**Calculated densities of states near the Fermi level of crystals of three elements**

In GPAW, with MS2, the densities of states near the Fermi level were calculated for 13 crystals of three elements, and the table reports the results. The crystal structures had been relaxed with r2SCAN before these calculations. The mean atomic mass is not a calculated result but follows from the formula.

```
crystal                   mean atomic mass (u)  DOS within 0.2 eV of the Fermi level (states/eV per atom)
TaReW (Amm2)                               184                                                       0.50
Au2SnBi (P-6m2)                            180                                                       0.45
InAuBi (half-Heusler)                      174                                                       0.60
MnAu2Sn (Heusler)                          142                                                       0.26
Ta2AsP (Imm2)                              117                                                       0.13
Nb6GaPb (Pm-3)                             104                                                       1.46
TiWGe (P-62m)                              101                                                       0.81
SrZn2Sb2 (P-3m1)                            92                                                       0.03
LaRhGe3 (I4mm)                              92                                                       0.33
W2MoC3 (P-6m2)                              83                                                       0.17
BaWO3 (cubic perovskite)                    74                                                       0.34
CaWO3 (cubic perovskite)                    54                                                       0.32
K2WCl6 (Fm-3m)                              53                                                       1.18
```

For these crystals, knowing the mean atomic mass says little about the density of states near the Fermi level. Of all entries, Nb6GaPb shows the highest density of states near the Fermi level and SrZn2Sb2 the lowest, with 1.46 states/eV per atom and 0.03 states/eV per atom respectively.